This entry collects ionisation energy and minimum direct gap for 18 films that contain lithium. The values come from HSE06@PBE calculations carried out in GPAW 26.7.0. These calculations start from structures that had already been relaxed with PBE.

```
crystal            crystal structure                     film  ionisation energy (eV)  minimum direct gap (eV)
Li2SO4(100)                   P2_1/c                    8.1 Å                    8.54                     7.54
Li2NbSbO6(11-20)                 R-3                   10.4 Å                    8.48                     3.94
LiTaO3(11-20)                    R-3                   10.5 Å                    8.25                     5.98
Li3Al2GaO6(10-10)               P31m                    9.3 Å                    7.23                     3.70
LiAlS2(11-20)                    R3m                    7.6 Å                    6.83                     3.66
CsLiBr2(100)                  P4/nmm                   13.1 Å                    6.80                     5.34
LiI(110)                   rock salt                    4.3 Å                    6.75                     4.79
Li2AlGaO4(010)                  C2/m                    4.3 Å                    6.67                     3.57
LiNbS3(11-20)                    R3c                    6.3 Å                    6.66                     2.27
LiPN2(110)                     I-42d                    4.8 Å                    6.62                     4.29
LiInO2(001)                 I4_1/amd                    4.8 Å                    6.53                     2.49
Li4ICl3(10-10)                     –   14 Å, I at the surface                    6.31                     4.34
Li2O(110)               antifluorite                   13.1 Å                    6.15                     4.86
NaLiSe(110)                        –  10 Å, Li at the surface                    5.91                     3.21
Na2Li4Te3(110)                     –   8 Å, Li at the surface                    5.51                     2.99
Li4IN(11-20)                    R-3m                    5.8 Å                    4.48                     2.70
LiMgP(10-10)                   P-62m                   22.7 Å                    4.29                     1.39
Li2AgSb(100)                    Cmcm                    8.1 Å                    3.71                     0.82
```

Where the ionisation energy is higher, the minimum direct gap is usually larger too, although the relation is not strict. Compare LiAlS2(11-20) and Li2O(110): the ionisation energy is higher for LiAlS2(11-20) (6.83 eV as opposed to 6.15 eV), yet the minimum direct gap of LiAlS2(11-20) is smaller, at 3.66 eV against 4.86 eV. Of the crystals listed, Li2SO4(100) has the largest minimum direct gap (7.54 eV) and Li2AgSb(100) the smallest (0.82 eV).